This table holds volume per atom, minimum direct gap and lattice parameter c of 9 crystals of space group P4mm that contain oxygen. None of it is measured. I calculated everything with AM05 in Quantum ESPRESSO. I took the mean atomic mass from the formula, not from the calculations.

<table>
<tr><th>crystal</th><th>volume per atom (Å³)</th><th>mean atomic mass (u)</th><th>minimum direct gap (eV)</th><th>c (Å)</th></tr>
<tr><td>SnPbO3</td><td>13.834</td><td>74.78</td><td>1.997</td><td>4.1444</td></tr>
<tr><td>PbZrO3</td><td>14.544</td><td>69.28</td><td>2.660</td><td>4.2802</td></tr>
<tr><td>CsNbO3</td><td>17.976</td><td>54.76</td><td>2.607</td><td>6.1521</td></tr>
<tr><td>AgNbO3</td><td>12.510</td><td>49.75</td><td>1.671</td><td>4.0517</td></tr>
<tr><td>BaTiO3</td><td>12.903</td><td>46.64</td><td>2.304</td><td>4.1028</td></tr>
<tr><td>SrTiO3</td><td>11.901</td><td>36.70</td><td>2.339</td><td>3.9203</td></tr>
<tr><td>KNbO3</td><td>12.942</td><td>36.00</td><td>2.447</td><td>4.1101</td></tr>
<tr><td>NaNbO3</td><td>12.490</td><td>32.78</td><td>2.572</td><td>4.0568</td></tr>
<tr><td>LiNbO3</td><td>12.580</td><td>29.57</td><td>2.621</td><td>4.1300</td></tr>
</table>

The volume per atom is largest for CsNbO3, with 17.976 Å³, and smallest for SrTiO3, with 11.901 Å³. A larger lattice parameter c tends to go with a larger volume per atom, though not in every case. Compare NaNbO3 and AgNbO3. The lattice parameter c of NaNbO3 is larger (4.0568 Å against 4.0517 Å), but its volume per atom, 12.490 Å³, is smaller than that of AgNbO3, 12.510 Å³. The group series LiNbO3 12.580 Å³, NaNbO3 12.490 Å³, KNbO3 12.942 Å³ shows no monotonic change in the volume per atom.